Crystals of space group P-3m1 that contain arsenic: calculated band gaps

We calculated the band gaps of 6 crystals of space group P-3m1 that contain arsenic using PBEsol as implemented in Elk 10.4.9, and the results are collected in the following table. Prior to these calculations, all structures were relaxed with r2SCAN. The mean atomic mass given in the table follows from the composition alone and does not depend on the calculations.

| crystal | band gap (eV) | mean atomic mass (u) |
|---|---|---|
| SrHg2As2 | 0.0 | 128 |
| SrZn2As2 | 0.3 | 74 |
| BaCd2As2 | 0.2 | 102 |
| CaBe2As2 | 0.6 | 42 |
| SrCu2As2 | 0.0 | 73 |
| SrCa2As2 | 1.5 | 64 |

The band gap tends to decrease as the mean atomic mass increases, so that crystals whose mean atomic mass is higher mostly show a smaller band gap. Not all pairs follow the trend. For BaCd2As2, the mean atomic mass is higher than for SrCu2As2 (102 u against 73 u), while the band gap of BaCd2As2 (0.2 eV) is larger than that of SrCu2As2 (0.0 eV).